**Comparison of crystals that contain sulfur by minimum direct gaps**

We calculated the minimum direct gaps for 9 crystals that contain sulfur using PBEsol in GPAW, and the results are gathered in the table. Be aware that the structures were not relaxed with the same method. The relaxation was done earlier with PBE. The mean atomic mass column is derived from the formula and is not a computed property.

| crystal | mean atomic mass (u) | minimum direct gap (eV) |
|---|---|---|
| CuBS2 (I-42d) | 34.62 | 1.6 |
| Li2NbVS6 (R3) | 35.01 | 0.7 |
| Li2TiCu2S4 (I-42m) | 35.23 | 1.5 |
| MgZn3S4 (P3m1) | 43.59 | 2.0 |
| SnS2 (Fd-3m) | 60.94 | 1.2 |
| Zn2TeS (P-4m2) | 72.60 | 0.8 |
| Ge4Te2SeS (P2/m) | 82.09 | 0.2 |
| Zn2Hg2SeS3 (Pmm2) | 88.39 | 0.2 |
| AgAu3S2 (C2/m) | 127.15 | 0.5 |

By and large, the minimum direct gap and the mean atomic mass move in opposite directions here: where the minimum direct gap is larger, the mean atomic mass is usually lower. The trend does not hold for MgZn3S4 compared with Li2NbVS6. Although MgZn3S4 has the larger minimum direct gap, 2.0 eV against 0.7 eV, its mean atomic mass of 43.59 u is higher than the 35.01 u of Li2NbVS6.